# Electron affinity and ionisation energy calculated for sheets that contain bismuth

The table below lists the electron affinity and ionisation energy of 17 sheets that contain bismuth, all calculated with HSE06@PBE in GPAW 26.7.0. All structures used here had first been relaxed with r2SCAN+D3(BJ).

| crystal | form | electron affinity (eV) | ionisation energy (eV) |
|---|---|---|---|
| Bi2Te3 | 2 layers | 4.28 | 5.259 |
| BiSbS2I2 | 2 layers | 3.78 | 6.114 |
| Bi2BrClO2 | 2 layers | 4.55 | 7.885 |
| BiSbTe3 | single layer | 4.12 | 5.374 |
| BiSb3Te2Se4 | single layer | 4.48 | 5.841 |
| BiSbTe2Se | single layer | 4.21 | 5.375 |
| Bi2TeSe2 | 3 layers | 4.61 | 5.860 |
| BiI3 | 2 layers | 3.71 | 6.896 |
| Bi2S2O | 2 layers | 4.17 | 5.213 |
| BiBrO | 3 layers | 4.65 | 7.747 |
| Bi3SbTe6 | single layer | 4.16 | 5.459 |
| BiSbI6 | single layer | 3.69 | 6.632 |
| SrBiS2F | single layer | 4.12 | 5.409 |
| BiSb3Se6 | single layer | 4.70 | 5.778 |
| Bi2Se3 | 3 layers | 4.96 | 5.825 |
| Bi2S3 | 3 layers | 5.14 | 6.481 |
| Bi2Te2S | parallel, Te over S | 4.40 | 5.434 |

No clear connection between the electron affinity and the ionisation energy was found in this set. A mean ionisation energy of 6.948 eV was found for the 3 crystals that contain oxygen, and one of 5.838 eV for all others. The ionisation energy ranged from 5.213 eV for Bi2S2O to 7.885 eV for Bi2BrClO2, so these two crystals had the lowest and the highest ionisation energy in the set.